This memo covers 16 films that contain boron. For each one the table gives the surface energy and maximum atomic spin moment, calculated with PBE in GPAW.

| crystal | crystal structure | film | surface energy (J/m²) | max. spin moment of an atom (μB) |
|---|---|---|---|---|
| MnCrB8(100) | C2/m | 5.4 Å | 3.82 | 1.134 |
| VFeB2(010) | Amm2 | 6.0 Å | 3.59 | 1.978 |
| Fe4B3(001) | C2/c | 3.7 Å | 3.31 | 2.292 |
| MnB(001) | Pnma | 6.2 Å | 3.25 | 2.420 |
| FeCoB2(010) | Amm2 | 8.6 Å | 3.18 | 2.050 |
| FeCoB(010) | Pbcm | 10.1 Å | 3.16 | 2.602 |
| TiFeB2(110) | Pmn2_1 | 8.0 Å | 2.91 | 1.462 |
| CoNiB(010) | Ima2 | 7.5 Å | 2.74 | 1.393 |
| FeB(001) | Pnma | 4.0 Å | 2.65 | 2.337 |
| MnB2(11-20) | P6/mmm | 4.5 Å | 2.45 | 2.236 |
| Co3NiB2(110) | Fmm2 | 3.6 Å | 2.37 | 1.454 |
| FeCoNi2B2(110) | Fmm2 | 3.6 Å | 2.32 | 2.558 |
| FeNi3B2(110) | Fmm2 | 7.3 Å | 2.30 | 2.602 |
| CoNi3B2(110) | Fmm2 | 3.6 Å | 2.27 | 1.225 |
| MnFeB8(110) | P2/m | 5.0 Å | 1.75 | 0.558 |
| CrFeBP(100) | Pmn2_1 | 6.8 Å | 1.69 | 2.098 |

Comparing maximum atomic spin moment with surface energy across these crystals gives no recognisable trend.